### Calculated density and volume per atom for crystals of space group Pm

For 10 crystals of space group Pm I calculated the density and volume per atom with vdW-DF-cx, using SIESTA, and collected the results in the table below. The mean atomic mass column needs no calculation at all, since the formula fixes it.

```
crystal     density (g/cm³)  mean atomic mass (u)  volume per atom (Å³)
Sn4Te5S3                5.9                 100.8                 28.57
Ge5Sn3                  5.3                  89.9                 28.21
W4Te5S3                 8.5                 122.5                 23.83
Mo4Te3S5                6.2                  77.2                 20.53
Re4Te3S5                8.8                 107.3                 20.23
InAg9AuSn              10.8                 116.8                 17.96
W3MoS8                  7.0                  75.3                 17.80
Zr3TaSi3Ge              7.4                  76.4                 17.19
TiPd3Si3Ge              7.1                  65.5                 15.26
Co2NiPdGe4              8.6                  71.7                 13.90
```

The volume per atom ranges from 13.90 Å³ for Co2NiPdGe4 up to 28.57 Å³ for Sn4Te5S3. There is a general tendency for the mean atomic mass to be higher when the volume per atom is larger, but it is a tendency, not a strict rule. Compare Ge5Sn3 with InAg9AuSn. Although Ge5Sn3 has the larger volume per atom, 28.21 Å³ against 17.96 Å³, its mean atomic mass of 89.9 u is lower than that of InAg9AuSn, 116.8 u. We see the same kind of exception with Sn4Te5S3 and W4Te5S3. Although the volume per atom of Sn4Te5S3 is larger (28.57 Å³ against 23.83 Å³), its mean atomic mass is lower: 100.8 u for Sn4Te5S3 versus 122.5 u for W4Te5S3.